Using SevenNet 0.13.0 with SevenNet-l3i5, I obtained shear modulus, bulk modulus, formation energy and Poisson's ratio for 15 crystals that contain aluminium. These are listed in the table.

```
crystal,structure,shear modulus (GPa),bulk modulus (GPa),formation energy (eV/atom),Poisson's ratio
MgAl4CuO8,F-43m,69.1,193.55,-2.62,0.34
Al3CuAg,P3m1,16.4,84.52,-0.07,0.41
Al2Ga4PN5,P1,69.4,140.71,-0.59,0.29
Al6AsN5,P31m,79.2,162.67,-1.08,0.29
Al4CN2O,I-42m,87.1,171.32,-1.35,0.28
Nb3Al3N8,Pm,42.0,117.22,-0.97,0.34
Al12Ni2Rh6IrRu3,Fmm2,61.8,201.31,-0.96,0.36
Al5NiCu,Cm,35.2,103.59,-0.26,0.35
Al2Ni2Cu3Ag,Pmm2,36.9,132.06,-0.21,0.37
VAlSi2S2,P4mm,37.2,89.37,-0.40,0.32
Hf3Ta3Al6C10,P-3m1,113.8,211.61,-0.51,0.27
AlGa4InN6,Cm,86.1,165.75,-0.55,0.28
AlGaIn2Te3Se,Immm,18.9,37.59,-0.26,0.29
Al3SbAs2,P3m1,26.6,58.12,-0.36,0.30
Al2CO,R3m,61.6,148.42,-1.15,0.32
```

The largest value of formation energy in this set, -0.07 eV/atom, is that of Al3CuAg. The smallest, -2.62 eV/atom, is that of MgAl4CuO8. The formation energy and the shear modulus tend to move in opposite directions: a higher formation energy usually comes with a lower shear modulus. Hf3Ta3Al6C10 and Al2CO are an exception. Hf3Ta3Al6C10 has the higher formation energy (-0.51 eV/atom against -1.15 eV/atom). Yet its shear modulus is higher, at 113.8 GPa against 61.6 GPa. Another exception concerns AlGa4InN6 and MgAl4CuO8: AlGa4InN6 has the higher formation energy (-0.55 eV/atom against -2.62 eV/atom), yet its shear modulus is higher than that of MgAl4CuO8 (86.1 GPa against 69.1 GPa). I separated the 3 crystals that contain oxygen from the rest. Their mean formation energy is -1.71 eV/atom, that of the rest -0.52 eV/atom.